Elastic constant C12 and mean nearest-neighbour distance in a set of crystals of two elements

Calculations with MACE-MPA-0, performed in MACE, provide the elastic constant C12 and mean nearest-neighbour distance of the 12 crystals of two elements tabulated below.

```
crystal               C12 (GPa)  mean nearest-neighbour distance (Å)
SiO2 (P4_12_12)            7.15                                 1.62
Na2O (Pn-3m)              34.04                                 2.17
SiGe (zinc blende)        55.10                                 2.42
Ni7Cu (Fm-3m)            165.35                                 2.50
AlW2 (P4_2/mnm)          214.43                                 2.56
VAu (P4/nmm)             135.33                                 2.63
NbMo3 (Pm-3n)            118.86                                 2.65
GaSb (zinc blende)        39.08                                 2.69
Mg2Si (antifluorite)      25.11                                 2.75
PdMo3 (Cu3Au type)       216.39                                 2.81
SnTe (rock salt)           8.01                                 3.20
PbTe (rock salt)          12.10                                 3.28
```

The highest elastic constant C12 in the table belongs to PdMo3 (216.39 GPa), whereas the lowest elastic constant C12 is found for SiO2 (7.15 GPa). The mean nearest-neighbour distance and the elastic constant C12 do not appear to be related in any systematic way for these crystals. A comparison of group means shows that the 3 crystals that contain silicon average 29.12 GPa in elastic constant C12, and the others 104.84 GPa.